Minimum direct gaps for crystals that contain magnesium

I calculated the minimum direct gaps for 9 crystals that contain magnesium with PBE, using SIESTA 5.4.2, and list the results below. The geometries come from a prior relaxation with LDA. The mean atomic mass column comes from the formula alone, not from the calculations.

```
crystal	structure	mean atomic mass (u)	minimum direct gap (eV)
Mg2TiO4	P4_122	22.92	3.61
MgPbS2	R3m	73.91	1.72
MgZnO2	P3m1	30.42	1.82
MgZn2O3	Cm	33.84	1.78
Mg7ZnO8	Cmmm	22.72	4.41
MgZn5Se6	P3m1	68.75	1.85
Mg2TiGeO6	R3	26.51	3.43
MgCdTe2	P3m1	97.98	1.66
Mg3Zn2O5	C2/m	28.37	3.24
```

- Crystals with a higher mean atomic mass mostly have a smaller minimum direct gap.
- MgZn5Se6 goes against this. Its mean atomic mass is higher than that of MgZnO2 (68.75 u against 30.42 u), yet its minimum direct gap is larger (1.85 eV against 1.82 eV).
- Among the 6 entries that contain oxygen, the minimum direct gap averages 3.05 eV. The remaining crystals average 1.74 eV.